## Results for crystals that contain cadmium: effective electron mass and minimum direct gap

Using GPAW 26.7.0 at the PBE level, I obtained the effective electron mass and minimum direct gap of 10 crystals that contain cadmium, as listed below. The geometries come from a prior relaxation with PBEsol.

```json
[
  {"crystal": "Cd4Te3Se", "structure": "P3m1", "electron mass (mₑ)": 0.061, "minimum direct gap (eV)": 0.43},
  {"crystal": "Zn2Cd2Te3Se", "structure": "C2", "electron mass (mₑ)": 0.077, "minimum direct gap (eV)": 0.92},
  {"crystal": "ZnCd3Se2S2", "structure": "Cmm2", "electron mass (mₑ)": 0.101, "minimum direct gap (eV)": 0.97},
  {"crystal": "MgZn2CdSe4", "structure": "Pm", "electron mass (mₑ)": 0.113, "minimum direct gap (eV)": 1.32},
  {"crystal": "MgCd2Se3", "structure": "Imm2", "electron mass (mₑ)": 0.118, "minimum direct gap (eV)": 1.23},
  {"crystal": "Mg3Zn2CdSe6", "structure": "P31m", "electron mass (mₑ)": 0.131, "minimum direct gap (eV)": 1.59},
  {"crystal": "Ga2CdO4", "structure": "R3m", "electron mass (mₑ)": 0.205, "minimum direct gap (eV)": 1.55},
  {"crystal": "Ta2Cd2O7", "structure": "Fd-3m", "electron mass (mₑ)": 0.320, "minimum direct gap (eV)": 2.54},
  {"crystal": "MgAl4CdO8", "structure": "F-43m", "electron mass (mₑ)": 0.346, "minimum direct gap (eV)": 3.65},
  {"crystal": "CdPbSe2", "structure": "P3m1", "electron mass (mₑ)": 0.351, "minimum direct gap (eV)": 1.66}
]
```

The minimum direct gap ranges from 0.43 eV for Cd4Te3Se up to 3.65 eV for MgAl4CdO8. In most cases, the crystal with the larger minimum direct gap also has the larger effective electron mass. One counterexample is MgZn2CdSe4 compared with MgCd2Se3. Its minimum direct gap is larger (1.32 eV versus 1.23 eV), while its effective electron mass is smaller (0.113 mₑ versus 0.118 mₑ).